Each row of the table is one of 8 point defects in crystals that contain oxygen. The columns give the maximum atomic spin moment and gap between filled and empty levels. All entries were obtained with r2SCAN+rVV10 in VASP. Each crystal structure was first relaxed with HSE06. The present values were calculated afterwards.

```
crystal,crystal structure,defect,max. spin moment of an atom (μB),gap between filled and empty levels (eV)
AlCuO2,P6_3/mmc,"Se-doped, cell of 32 atoms",0.41,0.31
MgO,rock salt,12.5% Nb,2.09,0.55
KPH2O4,Fdd2,"Si-doped, cell of 32 atoms",0.41,0.82
HfO2,P4_2/nmc,"Rh-doped, cell of 24 atoms",0.73,0.91
BaMoO4,I4_1/a,"Ti-doped, cell of 24 atoms",0.66,0.92
MgO2,Pa-3,"Bi-doped, cell of 48 atoms",0.41,1.71
SiO2,P6_322,"H-doped, cell of 36 atoms",0.21,1.71
SnO2,Pbcn,25% Mn,2.81,1.86
```

Sorting the crystals by maximum atomic spin moment does not put them in any clear order of gap between filled and empty levels.